For 9 crystals of space group Fmmm, the density and formation energy were computed at the PBE level in VASP and are listed here.

| crystal | density (g/cm³) | formation energy (eV/atom) |
|---|---|---|
| CsAuIBr2 | 5.1 | -0.95 |
| In2TeS | 5.2 | -0.33 |
| CsInTeSe | 4.9 | -0.82 |
| CsGaTeSe | 4.7 | -0.81 |
| Ga2Pd3Pt3 | 14.3 | -0.44 |
| CsAlTeSe | 4.3 | -0.95 |
| Rb2Bi3 | 5.9 | -0.29 |
| Mg3W2 | 8.2 | 0.39 |
| Ti3TaSi4 | 6.1 | -0.45 |

As a tendency, a higher density went with a higher formation energy in this table. The trend did not hold for CsAuIBr2 and CsGaTeSe: CsAuIBr2 had the higher density (5.1 g/cm³, against 4.7 g/cm³ for CsGaTeSe), but its formation energy, -0.95 eV/atom, was lower than that of CsGaTeSe, -0.81 eV/atom. With almost equal densities (5.1 g/cm³ and 5.2 g/cm³), CsAuIBr2 and In2TeS still came out with clearly different formation energies, -0.95 eV/atom and -0.33 eV/atom. Ga2Pd3Pt3 came out with the highest density, 14.3 g/cm³, while CsAlTeSe had the lowest density, 4.3 g/cm³. The density rose steadily along CsAlTeSe 4.3 g/cm³, CsGaTeSe 4.7 g/cm³, CsInTeSe 4.9 g/cm³, a series in which one element was replaced by the next one down its group.

The calculations did not establish that every crystal here can be made. Several are so far only on paper.